For 8 films that contain bismuth, the table gives the minimum direct gap and ionisation energy as calculated with PBE. The calculations were run in Quantum ESPRESSO 7.5.

```
crystal             crystal structure                    film  minimum direct gap (eV)  ionisation energy (eV)
TaSi2BiO8(100)                  I-4m2                  10.3 Å                    2.407                   6.597
Na2BiSbO4(100)                     C2                   5.9 Å                    2.105                   5.352
Ga4BiSbP2(11-20)                    –  8 Å, Bi at the surface                    1.099                   4.648
Ge2BiSbTe5(010)                    Cm                   6.2 Å                    0.876                   4.642
In2BiSb(110)                        –  9 Å, Bi at the surface                    0.557                   4.174
In6BiSb3P2(11-20)                   –   7 Å, P at the surface                    0.479                   4.789
Ga2BiSb(11-20)                    R3m                   8.9 Å                    0.438                   4.267
Cd2Si2BiAs3(11-20)                  –  8 Å, Bi at the surface                    0.425                   4.389
```

TaSi2BiO8(100) has the largest minimum direct gap in the table, 2.407 eV, and Cd2Si2BiAs3(11-20) the smallest, 0.425 eV. On the whole, the minimum direct gap tends to be larger where the ionisation energy is higher. Compare In6BiSb3P2(11-20) and Ge2BiSbTe5(010): the ionisation energy is higher for In6BiSb3P2(11-20) (4.789 eV, against 4.642 eV), but the minimum direct gap is smaller (0.479 eV, against 0.876 eV).